Below are density, elastic constant C12 and shear modulus for 14 crystals that contain arsenic. They come from calculations with MACE-MPA-0, carried out in MACE 0.3.16.

| crystal | density (g/cm³) | C12 (GPa) | shear modulus (GPa) |
|---|---|---|---|
| Na2SnBiAsS6 (P3) | 3.9 | 26.24 | 9.8 |
| AsS (rock salt) | 4.6 | 23.12 | 19.7 |
| In2AsP (R3m) | 5.0 | 44.24 | 24.1 |
| Ca4BiAs (I4mm) | 4.0 | 14.84 | 24.1 |
| Ga3In4As5P2 (R3m) | 5.0 | 38.71 | 24.4 |
| InAs (rock salt) | 6.7 | 33.33 | 26.9 |
| AlGa2SbAs2 (P3m1) | 4.7 | 35.98 | 26.9 |
| Li2NbAsO6 (R3) | 4.3 | 90.81 | 30.6 |
| AlAs (zinc blende) | 3.6 | 71.03 | 35.3 |
| Al4As3P (R3m) | 3.3 | 62.79 | 36.9 |
| MgSiAs2 (R-3m) | 4.5 | 48.30 | 38.9 |
| Al4AsP3 (I-42m) | 2.7 | 76.95 | 43.2 |
| B5Sb2AsP2 (R3m) | 4.9 | 92.25 | 58.1 |
| Ba2NbAsO6 (P4/mmm) | 6.1 | 72.10 | 62.8 |

Broadly, a higher shear modulus comes with a higher elastic constant C12 in this table, although the pattern is not strict. InAs and In2AsP go against this tendency. InAs has the higher shear modulus (26.9 GPa against 24.1 GPa), yet its elastic constant C12 is lower (33.33 GPa against 44.24 GPa). Ba2NbAsO6 has the highest shear modulus here, at 62.8 GPa, and Na2SnBiAsS6 the lowest, at 9.8 GPa.